### Calculated density of states near the Fermi level and mean nearest-neighbour distance of crystals that contain copper

The table lists the density of states near the Fermi level and mean nearest-neighbour distance of 12 crystals that contain copper, as calculated with LDA in SIESTA. The mean atomic mass column is obtained from the formula alone, not from the calculations.

| crystal | structure | DOS within 0.2 eV of the Fermi level (states/eV per atom) | mean atomic mass (u) | mean nearest-neighbour distance (Å) |
|---|---|---|---|---|
| Al2CuIr | Cmme | 0.082 | 77.43 | 2.52 |
| Mg3CuO4 | Pm-3m | 0.164 | 25.06 | 2.08 |
| Li2CuGe | F-43m | 0.247 | 37.51 | 2.53 |
| Zn2Al5Cu3 | Cm | 0.250 | 45.63 | 2.45 |
| AlCu3 | Fm-3m | 0.252 | 54.41 | 2.46 |
| Cu3SbS4 | I-42m | 0.261 | 55.08 | 2.28 |
| CuAg | Pmmn | 0.283 | 85.71 | 2.61 |
| CuAgPtSn | F-43m | 0.317 | 121.30 | 2.73 |
| InCuAgSn | Pmn2_1 | 0.345 | 101.24 | 2.67 |
| AlNiCu2 | F-43m | 0.377 | 53.19 | 2.44 |
| Ta2CuW | P4/mmm | 0.816 | 152.32 | 2.70 |
| CuPt2 | CdI2 type | 0.957 | 151.24 | 2.59 |

The density of states near the Fermi level of CuPt2, 0.957 states/eV per atom, is the highest value in the table. At the other end, 0.082 states/eV per atom is obtained for Al2CuIr. When the crystals are compared by mean atomic mass, those with the higher values are mostly found to have a higher density of states near the Fermi level too. This does not hold for every pair. Al2CuIr has a higher mean atomic mass than Zn2Al5Cu3 (77.43 u against 45.63 u), but a lower density of states near the Fermi level (0.082 states/eV per atom against 0.250 states/eV per atom).